The table below lists the Poisson's ratio and Young's modulus of 10 crystals of space group R-3m that contain oxygen, all calculated with r2SCAN in VASP.

```
crystal     Poisson's ratio  Young's modulus (GPa)
SrCaO2                0.230                 167.66
Mg2AlGa3O8            0.295                 234.89
NiO                   0.299                 263.77
GaCuO2                0.334                 172.41
AlAgO2                0.338                 170.04
CuScO2                0.358                 127.18
InCuO2                0.370                 103.78
MgHgO2                0.381                  78.30
AgBiO2                0.410                  53.39
TlAgO2                0.415                  53.69
```

On the whole, Poisson's ratio and Young's modulus pull in opposite directions here: where the Poisson's ratio is higher, the Young's modulus is usually lower. Exceptions exist. Take NiO: its Poisson's ratio, 0.299, is higher than that of SrCaO2, 0.230. Yet its Young's modulus, 263.77 GPa, is higher than that of SrCaO2, 167.66 GPa. A mean Poisson's ratio of 0.388 applies to the 3 crystals that contain silver, against 0.324 for all other entries. For Poisson's ratio, the extremes are TlAgO2 (0.415), with the highest value, and SrCaO2 (0.230), with the lowest value.